### Films that contain gallium: calculated surface energy and mean nearest-neighbour distance

Calculated values of surface energy and mean nearest-neighbour distance are reported here for 13 films that contain gallium. They were obtained with MACE 0.3.16 at the MACE-MPA-0 level.

| crystal | crystal structure | film | surface energy (J/m²) | mean nearest-neighbour distance (Å) |
|---|---|---|---|---|
| MnGaCo2(110) | Heusler | 8.1 Å | 1.982 | 2.4549 |
| NbGa3(100) | I4/mmm | 3.8 Å | 1.480 | 2.7113 |
| ZrGa2(010) | Cmmm | 13.0 Å | 1.303 | 2.7960 |
| GaInO3(0001) | R-3 | 14.3 Å | 1.199 | 2.0065 |
| Al2GaInP4(010) | Cm | 9.8 Å | 0.717 | 2.3725 |
| CaGa2As2(11-20) | R-3m | 6.1 Å | 0.663 | 2.5400 |
| AlGa4As5(100) | Imm2 | 6.0 Å | 0.598 | 2.4535 |
| GaAs(110) | zinc blende | 6.1 Å | 0.581 | 2.4585 |
| AlGa3SbAs3(010) | Cm | 4.1 Å | 0.491 | 2.4696 |
| Al2GaInSb4(010) | Cm | 8.8 Å | 0.449 | 2.6898 |
| GaIn4Sb5(11-20) | R3m | 9.3 Å | 0.383 | 2.7907 |
| Ga2AsN(11-20) | P3m1 | 9.0 Å | 0.134 | 2.1216 |
| AlGaB2N4(11-20) | P3m1 | 5.7 Å | −0.040 | 1.5523 |

We find no consistent trend linking the surface energy to the mean nearest-neighbour distance among the entries listed. Across the table, the mean nearest-neighbour distance is largest for ZrGa2(010) (2.7960 Å) and smallest for AlGaB2N4(11-20) (1.5523 Å). A similar mean nearest-neighbour distance does not imply a similar surface energy: MnGaCo2(110) and AlGa3SbAs3(010) have a mean nearest-neighbour distance of 2.4549 Å and 2.4696 Å respectively, whereas their surface energies are 1.982 J/m² and 0.491 J/m².